The density of states near the Fermi level and volume per atom of crystals that contain platinum

Using CP2K 2026.2 with PBE, the density of states near the Fermi level and volume per atom were calculated for 16 crystals that contain platinum, and the results are gathered in the table.

```
crystal             DOS within 0.2 eV of the Fermi level (states/eV per atom)  volume per atom (Å³)
Ti2Ni3PtSi2 (Pm)                                                         0.47                  13.2
Al4Ni2PtRu (R-3m)                                                        0.59                  13.2
ZnPt (CsCl type)                                                         0.49                  14.6
TiCoPt2Si4 (Pm)                                                          0.38                  14.7
Pt2Si (P-62m)                                                            0.21                  14.9
PtRh (R-3m)                                                              1.78                  15.0
GaPt (P2_13)                                                             0.23                  15.4
Pd3PtSi3Ge (Pm)                                                          0.29                  15.6
Al2CuPt2 (P3m1)                                                          0.47                  16.1
PtSi (NiAs type)                                                         0.37                  16.1
Pd2Pt4Si2Ge (Immm)                                                       0.29                  16.3
Pt4SiGe (C2/m)                                                           0.26                  16.5
Co2PtGe6 (Immm)                                                          0.35                  16.6
PtRuS4 (Cmmm)                                                            0.94                  18.3
Pt2Ge3 (P-3m1)                                                           0.49                  18.6
SrNiPt (Imma)                                                            0.85                  18.8
```

For these crystals, the volume per atom and the density of states near the Fermi level appear to vary independently of each other. The volume per atom of Pt2Si, 14.9 Å³, is close to that of PtRh, 15.0 Å³. Their density of states near the Fermi level values, however, are clearly apart (0.21 states/eV per atom for Pt2Si and 1.78 states/eV per atom for PtRh). The density of states near the Fermi level spans from 0.21 states/eV per atom for Pt2Si up to 1.78 states/eV per atom for PtRh. Taken as a group, the 7 crystals that contain silicon show a mean density of states near the Fermi level of 0.32 states/eV per atom. For the remaining crystals the mean is 0.69 states/eV per atom.